# Minimum direct gaps for a set of crystals of three elements

For 19 crystals of three elements, the table gives minimum direct gaps. The values come from PBE+D3 calculations run in CP2K. The crystal structures were relaxed beforehand with r2SCAN. The mean atomic mass follows directly from each formula and is not a result of the calculations.

```
crystal   structure  mean atomic mass (u)  minimum direct gap (eV)
LiNO3           R3m                 13.79                     2.53
Li2SO4       P2_1/c                 15.71                     6.33
NaNO3           R3m                 17.00                     2.62
K2SiF6        Fm-3m                 24.47                     7.71
Si6GeC5        P31m                 25.10                     1.65
SiGeO4         P2_1                 27.45                     4.20
MgGeO3          R32                 28.99                     3.09
AgNO3           R3m                 33.97                     2.19
Mg3SeS2          R3                 36.00                     2.98
In2Ge2O7      Fd-3m                 44.26                     1.46
SrZn2N2       P-3m1                 49.28                     0.52
SrHBr        P4/nmm                 56.18                     4.13
CsGaS2         C2/c                 66.69                     3.17
GaIn3P4          Cm                 67.26                     0.64
Cd3SeS2          R3                 80.05                     0.88
Al2InSb3       P3m1                 89.01                     0.68
Zn4Te3Se      I-42m                 90.41                     1.13
Cs2SnBr6      Fm-3m                 95.99                     1.40
Cd4Te3Se      I-42m                113.93                     0.58
```

Minimum direct gap ranges from 0.52 eV for SrZn2N2 up to 7.71 eV for K2SiF6. On the whole, mean atomic mass runs against minimum direct gap: where the minimum direct gap is larger, the mean atomic mass tends to be lower.

Compare SrHBr with Si6GeC5. SrHBr has the larger minimum direct gap, 4.13 eV against 1.65 eV, and still its mean atomic mass of 56.18 u is higher than the 25.10 u of Si6GeC5. Cs2SnBr6 and SrZn2N2 are another exception. Cs2SnBr6 has the larger minimum direct gap (1.40 eV against 0.52 eV), yet its mean atomic mass is higher, at 95.99 u compared with 49.28 u. Split by whether they contain silicon, the crystals differ in mean minimum direct gap: 4.52 eV for those 3, 2.15 eV for the others.